Calculated effective hole mass, density and band gap of crystals that contain lithium

For 12 crystals that contain lithium, the effective hole mass, density and band gap given below were obtained from r2SCAN calculations performed with VASP.

| crystal | hole mass (mₑ) | density (g/cm³) | band gap (eV) |
|---|---|---|---|
| LiInC (half-Heusler) | 0.1 | 5.7 | 0.346 |
| LiInTe2 (R3m) | 0.4 | 4.7 | 0.365 |
| LiBiO3 (R3c) | 2.0 | 7.5 | 1.025 |
| LiPSe2 (Cc) | 0.6 | 3.7 | 1.124 |
| LiMgSb (P6_3mc) | 0.3 | 3.5 | 1.511 |
| KLiSn4I10 (I422) | 2.3 | 4.8 | 1.689 |
| LiInSe2 (P-4m2) | 0.5 | 4.5 | 1.711 |
| Li3SbS3 (R-3) | 0.8 | 2.7 | 2.306 |
| LiTi2AlO6 (Pmm2) | 1.7 | 2.9 | 3.401 |
| CsLiTeO4 (I-4) | 2.7 | 3.8 | 3.687 |
| KLi2InF6 (Fm-3m) | 2.0 | 2.6 | 5.184 |
| Li5Cl2F3 (R-3m) | 0.9 | 2.4 | 5.579 |

Of all entries, LiBiO3 shows the highest density, 7.5 g/cm³, and Li5Cl2F3 the lowest, 2.4 g/cm³. The data indicate an inverse tendency: where the band gap is larger, the density is mostly lower. An exception is KLiSn4I10: its band gap (1.689 eV) is larger than that of LiPSe2 (1.124 eV), yet its density (4.8 g/cm³) is higher than that of LiPSe2 (3.7 g/cm³).